Minimum direct gaps, calculated for crystals that contain potassium

For 18 crystals that contain potassium, minimum direct gaps were calculated with mBJ in VASP, and the table gives the results. The crystal structures were relaxed beforehand with r2SCAN. Mean atomic masses come from the formulas, not from the calculations. Calculations of this kind do not establish that all of these crystals can be made. Some exist only on paper.

```
crystal            structure  mean atomic mass (u)  minimum direct gap (eV)
KLaTi2O6               Fm-3m                  37.0                     2.79
KLaSn2O6              P4/mmm                  51.1                     3.33
K2NaSbCl6              Fm-3m                  43.6                     4.01
KBaTiNbO6              F-43m                  41.3                     2.51
KBaI3                    R-3                 111.4                     5.43
KNbO3       cubic perovskite                  36.0                     3.06
RbKInAgCl6             F-43m                  56.0                     2.46
KLaHf2O6                Pmm2                  63.1                     3.77
Rb2KAsF6               Fm-3m                  39.9                     5.82
K2Zn6O7             P4_2/mnm                  38.8                     2.76
K2S             antifluorite                  36.8                     5.12
K3AuO                  Pm-3m                  66.1                     1.78
K3Sb2Cl9                P321                  48.6                     3.20
KBaI3                 P4/mbm                 111.4                     4.81
K6Si2O7               P2_1/c                  26.9                     6.78
K6ZnSe4               P6_3mc                  56.0                     3.93
Rb2KScF6               Fm-3m                  36.9                     8.57
KScSn2O6                Amm2                  41.7                     3.89
```

In these data, minimum direct gap does not follow mean atomic mass in any clear way. Split by whether they contain rubidium, the crystals give mean minimum direct gaps of 5.62 eV for the 3 that do and 3.81 eV for the others.